## Films that contain nitrogen and their calculated ionisation energy, electron affinity and band gap

The table below collects the ionisation energy, electron affinity and band gap of 10 films that contain nitrogen, all of which were calculated at the PBE0@PBE level with GPAW 26.7.0. Structural relaxation preceded the calculations and was performed with PBEsol.

```
crystal              crystal structure                     film  ionisation energy (eV)  electron affinity (eV)  band gap (eV)
Ga5In3Sb2N10(11-20)                  –   8 Å, Sb at the surface                   6.022                   3.070          2.952
InAlN2(11-20)                     P3m1                    8.3 Å                   6.500                   3.708          2.793
GaInN2(010)                     Pmc2_1                   11.7 Å                   6.229                   4.148          2.081
GaIn2N3(110)                         –  11 Å, Ga at the surface                   6.603                   5.146          1.457
Al4N3F3(100)                        C2                    4.1 Å                   5.665                   3.257          2.408
Ga2BN3(10-10)                        –    8 Å, B at the surface                   7.145                   3.116          4.029
AlNO4(100)                        P2_1                    3.9 Å                   9.781                   1.847          7.935
Ba3GaN3(0001)                   P6_3/m                    5.7 Å                   3.755                   1.401          2.354
GaN(10-10)                    wurtzite                    8.3 Å                   6.866                   3.349          3.517
AlIn2N3(110)                         –  11 Å, Al at the surface                   6.461                   4.665          1.797
```

In most of these crystals a larger electron affinity is matched by a smaller band gap, although this holds as a tendency rather than a rule. A counterexample is provided by GaN(10-10), whose electron affinity is larger than that of Ba3GaN3(0001) (3.349 eV against 1.401 eV) while its band gap is larger (3.517 eV against 2.354 eV). Those 5 crystals in the table that contain indium show a mean band gap of 2.216 eV, the rest one of 4.049 eV.